**Films that contain silicon: electron affinity and minimum direct gap**

We ran r2SCAN calculations in VASP 6.6.1 on 6 films that contain silicon, and the table shows the resulting electron affinity and minimum direct gap.

```
crystal        crystal structure              film  electron affinity (eV)  minimum direct gap (eV)
MgSiO3(0001)                 R-3             4.6 Å                    0.86                     3.92
SiC(110)             zinc blende  15.4 Å, H-capped                    3.19                     2.07
CdSiBi2(110)               I-42d             9.2 Å                    4.21                     0.41
TiSiO4(010)                 Cmmm            12.6 Å                    6.48                     1.47
SiGe(010)                   Ama2  11.1 Å, H-capped                    3.58                     1.34
Si2Ge3Sn(100)             Pmn2_1   6.1 Å, H-capped                    3.16                     1.68
```

Looking at the electron affinity, the values span from 0.86 eV for MgSiO3(0001) to 6.48 eV for TiSiO4(010). There is a general tendency for the minimum direct gap to be smaller in crystals whose electron affinity is larger, with some exceptions. SiC(110) and Si2Ge3Sn(100) break the pattern: SiC(110) has the larger electron affinity of the two (3.19 eV versus 3.16 eV), and still its minimum direct gap (2.07 eV) is larger than that of Si2Ge3Sn(100) (1.68 eV).